We have now calculated the lattice parameter a and density for 8 crystals of the Cu3Au type, using PBEsol+D4 in VASP 6.6.1, and the results are collected in the table. The mean atomic mass in the table follows from the formula alone, so no calculation was needed for it.

| crystal | a (Å) | density (g/cm³) | mean atomic mass (u) |
|---|---|---|---|
| AlNi3 | 3.4986 | 7.9 | 51 |
| ScAl3 | 4.0463 | 3.2 | 31 |
| Sn3Se | 4.6122 | 7.4 | 109 |
| ScRu3 | 3.8637 | 10.0 | 87 |
| InSb3 | 4.6805 | 7.8 | 120 |
| ScGa3 | 4.0042 | 6.6 | 64 |
| In3As | 4.5447 | 7.4 | 105 |
| YbAl3 | 4.1504 | 5.9 | 63 |

The lattice parameter a ranges from 3.4986 Å for AlNi3 up to 4.6805 Å for InSb3. Where the mean atomic mass is higher, the lattice parameter a is usually larger too. Compare ScRu3 with ScAl3. The mean atomic mass is higher for ScRu3 (87 u against 31 u), but the lattice parameter a of ScRu3 is smaller (3.8637 Å against 4.0463 Å). Averaged over the 3 crystals that contain aluminium, the lattice parameter a is 3.8984 Å. The other crystals average 4.3411 Å.